Data for sheets that contain vanadium: mean nearest-neighbour distance and work function

Listed here are the mean nearest-neighbour distance and work function of 6 sheets that contain vanadium, each value calculated with PBE in the unnamed code.

```
crystal     mean nearest-neighbour distance (Å)  work function (eV)
V3CrCl4O4                                 2.097               5.398
VClO                                      2.095               5.275
VMoS4                                     2.369               5.965
Nb2VMo3S12                                2.403               6.009
TaVMo2Se8                                 2.531               5.415
VS2                                       2.364               5.912
```

No crystal here has a work function above that of Nb2VMo3S12 (6.009 eV) or below that of VClO (5.275 eV). Crystals with a larger mean nearest-neighbour distance mostly have a larger work function as well. I note TaVMo2Se8 and VMoS4 as one departure from the rule. The mean nearest-neighbour distance of TaVMo2Se8 (2.531 Å) is larger than that of VMoS4 (2.369 Å), and still its work function, 5.415 eV, is smaller than 5.965 eV. For the crystals that contain sulfur, 3 in all, the work function averages 5.962 eV, while the others average 5.363 eV.